The table below lists the longitudinal speed of sound and mean nearest-neighbour distance of 13 crystals of space group P4/mmm, all calculated with MACE-MPA-0 in MACE.

```
crystal,longitudinal speed of sound (km/s),mean nearest-neighbour distance (Å)
K2TaNbO6,7.42,2.1847
Sr3Ti2RuO9,7.17,2.1300
NbAlCo2,6.48,2.5270
Zr2Ta2PC2N,6.40,2.2540
BaCaHf2O6,6.18,2.2461
TiVFe2,6.16,2.5069
MnFeNi5Pt,5.63,2.5179
Ba2TaOsO6,5.39,2.1852
InNi2Cu,4.88,2.6337
Cd2SO,4.76,2.5581
Ga2Fe,4.50,2.5335
Cd2SeS,4.06,2.8108
Eu2TeS,3.50,3.1192
```

No other crystal in the table reaches the mean nearest-neighbour distance of Eu2TeS, 3.1192 Å, and none falls below that of Sr3Ti2RuO9, 2.1300 Å. Crystals with a higher longitudinal speed of sound tend to have a smaller mean nearest-neighbour distance. NbAlCo2 and Ba2TaOsO6 do not fit the pattern. The longitudinal speed of sound of NbAlCo2, 6.48 km/s, is higher than that of Ba2TaOsO6, 5.39 km/s, but its mean nearest-neighbour distance is larger: 2.5270 Å versus 2.1852 Å.